## Results for crystals of space group R3m: formation energy and minimum direct gap

For 9 crystals of space group R3m, formation energy and minimum direct gap were calculated with PBE using VASP 6.6.1. The results are given below.

| crystal | formation energy (eV/atom) | minimum direct gap (eV) |
|---|---|---|
| NaAgIBr | -0.909 | 2.0 |
| AlGa4As5 | -0.375 | 0.4 |
| Y2Sc2GaN5 | -1.384 | 1.2 |
| SrCaNCl | -1.493 | 2.1 |
| CdSnSeS | -0.446 | 0.6 |
| Y2ScAlN4 | -1.492 | 1.2 |
| CaMg2HgS4 | -1.183 | 1.6 |
| Si3GeO8 | -2.463 | 4.6 |
| HfSi2GeO8 | -2.595 | 3.8 |

Of all entries, AlGa4As5 shows the highest formation energy (-0.375 eV/atom) and HfSi2GeO8 the lowest (-2.595 eV/atom). The data show a tendency for minimum direct gap to decrease as formation energy increases: entries with a higher formation energy mostly have a smaller minimum direct gap. Compared with Y2ScAlN4, NaAgIBr has a higher formation energy (-0.909 eV/atom against -1.492 eV/atom) but a larger minimum direct gap (2.0 eV against 1.2 eV), contrary to the tendency.

Whether each of these crystals can actually be made is not established by calculations of this kind, and some are known only on paper.